**Calculated maximum zone-centre phonon frequency without LO shift and minimum optical phonon frequency of crystals that contain gallium**

We calculated the maximum zone-centre phonon frequency without LO shift and minimum optical phonon frequency of 7 crystals that contain gallium with AM05 in VASP 6.6.1. The table collects the results.

```
crystal             max. phonon at Γ, no LO shift (cm⁻¹)  min. optical phonon at Γ (cm⁻¹)
Ga3CuP2Se2 (P-4m2)                                362.39                            56.21
LaGa2 (P6/mmm)                                    246.84                            66.55
GaTlSeS (R3m)                                     246.71                            42.20
GaInAs2 (P-4m2)                                   234.56                            60.42
Ga2SbAs (P-4m2)                                   232.86                            60.58
Ga2NiPt (P4/mmm)                                  227.25                            74.28
GaIr3 (Cu3Au type)                                199.25                            87.39
```

Among these crystals, GaIr3 has the highest minimum optical phonon frequency, at 87.39 cm⁻¹, and GaTlSeS the lowest minimum optical phonon frequency, at 42.20 cm⁻¹. The crystals with a higher maximum zone-centre phonon frequency without LO shift mostly have a lower minimum optical phonon frequency. One exception is LaGa2, whose maximum zone-centre phonon frequency without LO shift (246.84 cm⁻¹) is higher than that of GaInAs2 (234.56 cm⁻¹) while its minimum optical phonon frequency (66.55 cm⁻¹) is higher than that of GaInAs2 (60.42 cm⁻¹). The maximum zone-centre phonon frequency without LO shift of LaGa2 (246.84 cm⁻¹) is close to that of GaTlSeS (246.71 cm⁻¹), whereas their minimum optical phonon frequency differs clearly, at 66.55 cm⁻¹ and 42.20 cm⁻¹.